### Computed lattice parameter a and band gap for a set of crystals of space group P6_3mc that contain carbon

This section turns to 7 crystals of space group P6_3mc that contain carbon, whose lattice parameter a and band gap were computed with WC as implemented in SIESTA and are listed in the table that follows.

| crystal | a (Å) | band gap (eV) |
|---|---|---|
| ZrAlWC | 3.127 | 0.00 |
| SnC | 3.588 | 0.92 |
| NbAlWC | 3.052 | 0.00 |
| TiAlWC | 3.004 | 0.00 |
| TiSiC2 | 3.188 | 1.14 |
| NbGaC2 | 3.450 | 0.18 |
| ZrSiC2 | 3.304 | 0.80 |

The largest lattice parameter a in the table is found for SnC, namely 3.588 Å, and the smallest for TiAlWC, namely 3.004 Å. On the whole, crystals with a larger band gap also tend to have a larger lattice parameter a, although the tendency is not without exceptions.

TiSiC2 runs against this tendency: its band gap of 1.14 eV is larger than that of NbGaC2 (0.18 eV), yet its lattice parameter a, 3.188 Å, is smaller than the 3.450 Å found for NbGaC2. Averaging the lattice parameter a separately gives 3.061 Å for the 3 crystals that contain tungsten and 3.383 Å for the rest of the table. It is well established that WC tends to give band gaps smaller than those found by measurement. Calculations like these leave open whether all of the crystals can be produced, and a number of them have so far existed only on paper.